We calculated the basal-plane phonon-limited resistivities at 300 K of 7 crystals of two elements with PBEsol, using the unnamed code, and collected the results in the table below. The mean atomic mass column is derived from the formula alone and is not part of the computed results.

\begin{tabular}{lrrr}
\hline
crystal & structure & mean atomic mass (u) & basal-plane phonon-limited resistivity at 300 K (μΩ cm) \\
\hline
Ru3Si2 & P-3m1 & 71.9 & 22.09 \\
SrZn5 & P6/mmm & 69.1 & 16.77 \\
ScB2 & P6/mmm & 22.2 & 7.46 \\
Al3Ag & P-6m2 & 47.2 & 6.35 \\
NbMo & P4/mmm & 94.4 & 5.59 \\
InAg3 & I4/mmm & 109.6 & 4.77 \\
Ag2Pt & CdI2 type & 136.9 & 2.95 \\
\hline
\end{tabular}

On the whole, the basal-plane phonon-limited resistivity at 300 K goes down as the mean atomic mass goes up: where the mean atomic mass is higher, the basal-plane phonon-limited resistivity at 300 K is mostly lower. One exception is Ru3Si2 compared with ScB2: Ru3Si2 has the higher mean atomic mass of the two (71.9 u against 22.2 u), yet its basal-plane phonon-limited resistivity at 300 K is higher (22.09 μΩ cm against 7.46 μΩ cm).